## Maximum zone-centre phonon frequency without LO shift and minimum optical phonon frequency for crystals that contain mercury

The maximum zone-centre phonon frequency without LO shift and minimum optical phonon frequency below were calculated for 12 crystals that contain mercury with MACE-MPA-0, using MACE. Unlike the other columns, mean atomic mass is taken from the formula rather than calculated.

```
crystal     structure  max. phonon at Γ, no LO shift (cm⁻¹)  min. optical phonon at Γ (cm⁻¹)  mean atomic mass (u)
AgAuHg2       Heusler                                  93.9                             61.7                 176.5
ZnCdHgTe3        Imm2                                 156.6                             27.3                 126.9
Mg2In2HgSi         Pm                                 217.5                             15.9                  84.5
MgHg3Se4           Pm                                 246.1                             18.9                 117.7
CdHgS2          P-4m2                                 255.4                             33.3                  94.3
Sr2Hg2TeC         P-6                                 274.2                           -134.6                 119.3
MgHg4S5           R3m                                 319.1                             20.8                  98.7
HgS2             Pa-3                                 467.3                             26.3                  88.2
Na2HgGeO4        Pmm2                                 545.4                           -320.2                  47.9
HgSnCO            R3m                                 559.0                             38.7                  86.8
Ca2Ga2HgO6       R-3m                                 729.1                           -201.1                  46.9
Nd2HgGeO6      P4/mmm                                 792.6                           -283.5                  65.8
```

By and large, the crystals with the higher mean atomic mass are those with the lower maximum zone-centre phonon frequency without LO shift. Compare MgHg4S5 with Mg2In2HgSi. With 98.7 u, MgHg4S5 has the higher mean atomic mass (against 84.5 u), yet its maximum zone-centre phonon frequency without LO shift of 319.1 cm⁻¹ is higher than the 217.5 cm⁻¹ of Mg2In2HgSi. Maximum zone-centre phonon frequency without LO shift ranges from 93.9 cm⁻¹ for AgAuHg2 to 792.6 cm⁻¹ for Nd2HgGeO6. A negative entry stands for an imaginary frequency. Such a mode means that the structure is not stable as given.